Calculated distance to the site's neighbours, maximum gap near the Fermi level and change in volume per atom of chlorine-doped crystals

The distance to the site's neighbours, maximum gap near the Fermi level and change in volume per atom given here for 13 chlorine-doped crystals were calculated, with PBEsol as the method and VASP as the code.

\begin{tabular}{lrrrrr}
\hline
crystal & crystal structure & defect & mean distance to neighbours (Å) & max. gap near the Fermi level (eV) & change in volume (\%) \\
\hline
MgZnAl4O8 & F-43m & Cl-doped, cell of 28 atoms & 2.377 & 3.917 & 6.04 \\
CsHF2 & I4/mcm & Cl-doped, cell of 32 atoms & 1.665 & 5.688 & 3.84 \\
BaZrO3 & I4/mcm & Cl-doped, cell of 30 atoms & 2.497 & 2.941 & 3.34 \\
CsAgO & I4/mmm & Cl-doped, cell of 36 atoms & 2.361 & 1.344 & 3.18 \\
MgCdS2 & R3m & Cl-doped, cell of 28 atoms & 2.705 & 1.661 & 2.43 \\
Zn5CdS6 & P3m1 & Cl-doped, cell of 36 atoms & 2.596 & 1.230 & 2.03 \\
AlCuSe2 & I-42d & Cl-doped, cell of 32 atoms & 3.012 & 0.641 & 1.14 \\
BeCd3SeS3 & R3m & Cl-doped, cell of 32 atoms & 2.196 & 1.252 & 0.80 \\
BAs & zinc blende & Cl-doped, cell of 54 atoms & 2.306 & 0.295 & 0.77 \\
VCu3Se4 & P-43m & Cl-doped, cell of 32 atoms & 2.425 & 0.604 & 0.57 \\
TiSn3Se2S6 & Cm & Cl-doped, cell of 24 atoms & 2.709 & 0.360 & 0.01 \\
K3SbSe4 & R3c & Cl-doped, cell of 32 atoms & 3.162 & 0.795 & -0.87 \\
In2Se3 & P6\_1 & Cl-doped, cell of 30 atoms & 2.803 & 0.849 & -1.94 \\
\hline
\end{tabular}

As a rule, the maximum gap near the Fermi level tends to be larger where the change in volume per atom is larger. Compare Cl-doped BAs and Cl-doped In2Se3: Cl-doped BAs has a larger change in volume per atom, 0.77 % against -1.94 %, and still its maximum gap near the Fermi level of 0.295 eV is smaller than the 0.849 eV of Cl-doped In2Se3. The change in volume per atom ranges from -1.94 % for Cl-doped In2Se3 to 6.04 % for Cl-doped MgZnAl4O8.